Calculated maximum atomic spin moment and degree of spin polarisation near the Fermi level for crystals that contain antimony

The table below lists the maximum atomic spin moment and degree of spin polarisation near the Fermi level of 12 crystals that contain antimony, all calculated with r2SCAN in the unnamed plane-wave code. Before these calculations, all structures had been relaxed with PBE.

```
crystal            max. spin moment of an atom (μB)  degree of spin polarisation (%)
InCo2Sb (P2_1)                                  1.3                                2
Mn3Ni3SbP2 (P-6)                                3.4                               15
CrAlCuSb (P2_1)                                 2.9                               16
CrSb2 (Pnnm)                                    3.2                               23
Mn2AlSb (P2_1)                                  3.0                               24
FeAgSnSb (Pmn2_1)                               2.7                               26
Mn3Pt3SbP2 (P-6)                                4.0                               33
PrSbTe (P4/nmm)                                 2.1                               54
SmSbTe (P4/nmm)                                 5.4                               62
PrPd2Sb2 (I4/mmm)                               2.3                               66
PrNi2Sb2 (I4/mmm)                               2.4                               67
MnCrAlSb (P2_1)                                 2.9                               68
```

There is no obvious connection between the maximum atomic spin moment and the degree of spin polarisation near the Fermi level across these crystals. The 3 crystals that contain praseodymium have a mean maximum atomic spin moment of 2.3 μB, against 3.2 μB for the rest.